Calculated maximum zone-centre phonon frequency without LO shift and mean nearest-neighbour distance of crystals that contain vanadium

Values: maximum zone-centre phonon frequency without LO shift and mean nearest-neighbour distance of 14 crystals that contain vanadium, obtained from PET-OMAD-S calculations run in UPET. The mean atomic mass is not a calculated result but follows from the formula.

<table>
<tr><th>crystal</th><th>max. phonon at Γ, no LO shift (cm⁻¹)</th><th>mean atomic mass (u)</th><th>mean nearest-neighbour distance (Å)</th></tr>
<tr><td>VWC (Pmn2_1)</td><td>719.8</td><td>82</td><td>2.0347</td></tr>
<tr><td>VGaS4 (Cmmm)</td><td>393.4</td><td>41</td><td>2.3175</td></tr>
<tr><td>TaVS5 (I4mm)</td><td>511.8</td><td>56</td><td>2.2128</td></tr>
<tr><td>VAuO2 (R-3m)</td><td>644.4</td><td>70</td><td>2.1217</td></tr>
<tr><td>NaV2BiO7 (C2)</td><td>899.1</td><td>41</td><td>1.8104</td></tr>
<tr><td>VO (rock salt)</td><td>249.8</td><td>33</td><td>2.0615</td></tr>
<tr><td>TiVSiGe (Cmm2)</td><td>394.0</td><td>50</td><td>2.4927</td></tr>
<tr><td>V3Cu (Cu3Au type)</td><td>297.8</td><td>54</td><td>2.6080</td></tr>
<tr><td>V2CuBiO7 (C2)</td><td>820.5</td><td>44</td><td>1.7813</td></tr>
<tr><td>TiVSi3Ge (C2)</td><td>426.1</td><td>43</td><td>2.5078</td></tr>
<tr><td>Ta3VC2N2 (P3m1)</td><td>674.9</td><td>81</td><td>2.1823</td></tr>
<tr><td>YVO4 (I4_1/amd)</td><td>888.7</td><td>34</td><td>1.8038</td></tr>
<tr><td>Nb3VC2N2 (R3m)</td><td>655.5</td><td>48</td><td>2.1482</td></tr>
<tr><td>TaVS5 (P-1)</td><td>441.9</td><td>56</td><td>2.2687</td></tr>
</table>

The mean nearest-neighbour distance ranges from 1.7813 Å for V2CuBiO7 to 2.6080 Å for V3Cu. Where the mean nearest-neighbour distance is larger, the maximum zone-centre phonon frequency without LO shift tends to be lower.

Compare TaVS5 (P-1) and VO: the mean nearest-neighbour distance is 2.2687 Å against 2.0615 Å, so larger for TaVS5 (P-1), but the maximum zone-centre phonon frequency without LO shift of TaVS5 (P-1), 441.9 cm⁻¹, is higher than the 249.8 cm⁻¹ of VO. VWC and VO have nearly the same mean nearest-neighbour distance (2.0347 Å, 2.0615 Å) but clearly different maximum zone-centre phonon frequencies without LO shift (719.8 cm⁻¹, 249.8 cm⁻¹).